This page gives calculated change in volume per atom, maximum atomic spin moment, distance to the site's neighbours and substitution energy for 13 boron-doped crystals. The calculations were done in VASP 6.6.1 at the PBE level.

```
crystal    crystal structure                     defect  change in volume (%)  max. spin moment of an atom (μB)  mean distance to neighbours (Å)  substitution energy (eV)
Si3GeO8                  P-4  B-doped, cell of 24 atoms                 −5.26                              0.37                           1.4714                      4.02
Si2GeN4                I-42d  B-doped, cell of 28 atoms                 −3.93                              0.06                           1.6231                      0.28
SiO2                     I-4  B-doped, cell of 36 atoms                 −3.74                              0.23                           1.4627                      4.09
Si2GeO6                   C2  B-doped, cell of 36 atoms                 −3.38                              0.22                           1.4765                      4.10
Zn2SiO4                I-42d  B-doped, cell of 28 atoms                 −2.97                              0.15                           1.4934                      3.64
ZrHfSi2O8                I-4  B-doped, cell of 24 atoms                 −2.26                              0.16                           1.5244                      4.05
ZnSiN2                Pna2_1  B-doped, cell of 32 atoms                 −2.22                              0.11                           1.6120                      3.14
MgC2                  I4/mmm  B-doped, cell of 24 atoms                 −2.20                              0.32                           1.3751                      1.81
BaHgGeSe4               Ama2  B-doped, cell of 28 atoms                 −1.96                              0.26                           2.0765                      1.50
Zr3Si3N8                  R3  B-doped, cell of 28 atoms                 −1.22                              0.37                           1.7278                      1.56
MgSiO3                  Imm2  B-doped, cell of 30 atoms                 −0.96                              0.14                           1.8359                      4.94
CaCN2                   R-3m  B-doped, cell of 32 atoms                  0.33                              0.21                           1.3377                      1.14
BeBr2                 P3_121  B-doped, cell of 27 atoms                  1.51                              0.39                           2.3079                      4.32
```

There is no clear pattern linking the maximum atomic spin moment to the change in volume per atom in this table.

Defects are treated as neutral throughout, and their energies are for atoms exchanged with the pure elements.